### Crystals of space group Pmmm: effective electron mass and formation energy

Here are 10 crystals of space group Pmmm, each with its effective electron mass and formation energy. The numbers come from calculations with PBEsol, run in VASP 6.6.1.

| crystal | electron mass (mₑ) | formation energy (eV/atom) |
|---|---|---|
| Sr5CdO6 | 0.40 | -2.53 |
| Ca6As2Br3Cl3 | 0.37 | -1.96 |
| ZrHfGeSnO8 | 0.34 | -2.61 |
| Cs2Pb2I3Br3 | 0.15 | -1.27 |
| Zr3SiO8 | 0.90 | -3.00 |
| Cs2CdPbBrCl5 | 0.34 | -1.50 |
| MgZnO2 | 0.27 | -2.10 |
| Rb2SnPbIBr5 | 0.14 | -1.27 |
| BaSrZrSnO6 | 0.40 | -2.86 |
| YScInN3 | 0.26 | -1.23 |

There is a clear tendency here. The effective electron mass is usually smaller when the formation energy is higher. Compare Ca6As2Br3Cl3 with ZrHfGeSnO8. The formation energy is -1.96 eV/atom for Ca6As2Br3Cl3 and -2.61 eV/atom for ZrHfGeSnO8. The effective electron mass is 0.37 mₑ for Ca6As2Br3Cl3 and 0.34 mₑ for ZrHfGeSnO8. So Ca6As2Br3Cl3 has the higher formation energy but the larger effective electron mass. The formation energy is highest for YScInN3 (-1.23 eV/atom) and lowest for Zr3SiO8 (-3.00 eV/atom).